# Crystals that contain antimony: calculated formation energy, density and mean nearest-neighbour distance

Using VASP 6.6.1 at the r2SCAN level, the formation energy, density and mean nearest-neighbour distance were computed for 9 crystals that contain antimony, and the table below reports them. The mean atomic mass listed here is derived from the formula, not computed by the workflow.

| crystal | formation energy (eV/atom) | mean atomic mass (u) | density (g/cm³) | mean nearest-neighbour distance (Å) |
|---|---|---|---|---|
| Cd2Sn2BiSb3 (C2) | −0.05 | 129.56 | 6.02 | 2.83 |
| AlIn2Sb3 (P3m1) | −0.23 | 103.65 | 5.18 | 2.75 |
| LiSbS2 (I4_1/amd) | −0.77 | 48.21 | 3.99 | 2.71 |
| Ga3InSb4 (Amm2) | −0.21 | 101.38 | 5.53 | 2.68 |
| Ga3In2Sb4As (Cm) | −0.26 | 100.08 | 5.55 | 2.62 |
| Cu2Sb (P4/nmm) | 0.02 | 82.95 | 8.52 | 2.59 |
| Al3Sb2As (Cm) | −0.35 | 66.56 | 4.06 | 2.55 |
| Ga3SbAs2 (Cm) | −0.35 | 80.13 | 5.37 | 2.48 |
| GaInSbN (P3m1) | 0.03 | 80.08 | 6.13 | 2.19 |

Looking at the density column, Cu2Sb stands at the top with 8.52 g/cm³, whereas LiSbS2, at 3.99 g/cm³, has the lowest density of the table. The two properties tend to move together: where the density is higher, the formation energy is usually higher too. The comparison between Ga3In2Sb4As and AlIn2Sb3 departs from this pattern, since Ga3In2Sb4As has the higher density, 5.55 g/cm³ against 5.18 g/cm³, while its formation energy is lower, −0.26 eV/atom against −0.23 eV/atom. The comparison of LiSbS2 with Al3Sb2As shows that nearly equal density (3.99 g/cm³ against 4.06 g/cm³) can come with a clearly different formation energy (−0.77 eV/atom against −0.35 eV/atom).